**Table of mean nearest-neighbour distance, band gap and formation energy for crystals of space group I4_1/amd**

Calculations with PBE, performed in Quantum ESPRESSO 7.5, provide the mean nearest-neighbour distance, band gap and formation energy of the 11 crystals of space group I4_1/amd shown below.

```
crystal,mean nearest-neighbour distance (Å),band gap (eV),formation energy (eV/atom)
HfSiO4,1.722,5.4,-3.191
VO2,1.923,0.0,-2.327
MgO2,1.997,0.0,-0.800
ScAlN2,2.049,1.0,-1.444
MoB,2.094,0.0,-0.513
WB,2.110,0.0,-0.365
NaReS4,2.282,0.5,-0.400
Cu2Te,2.514,0.0,0.189
CaSi2,2.568,0.0,-0.365
LaSi2,2.623,0.0,-0.662
SrSi2,2.624,0.0,-0.367
```

Among these crystals, SrSi2 shows the largest mean nearest-neighbour distance (2.624 Å), while HfSiO4 shows the smallest (1.722 Å). As a rule, though with some exceptions, the mean nearest-neighbour distance is larger for crystals whose formation energy is higher.

The tendency does not hold for WB and LaSi2: WB has the higher formation energy of the two, -0.365 eV/atom against -0.662 eV/atom, but its mean nearest-neighbour distance, 2.110 Å, is smaller than that of LaSi2, 2.623 Å. A similar formation energy, -0.365 eV/atom for WB and -0.367 eV/atom for SrSi2, does not imply a similar mean nearest-neighbour distance here, since the values are 2.110 Å and 2.624 Å.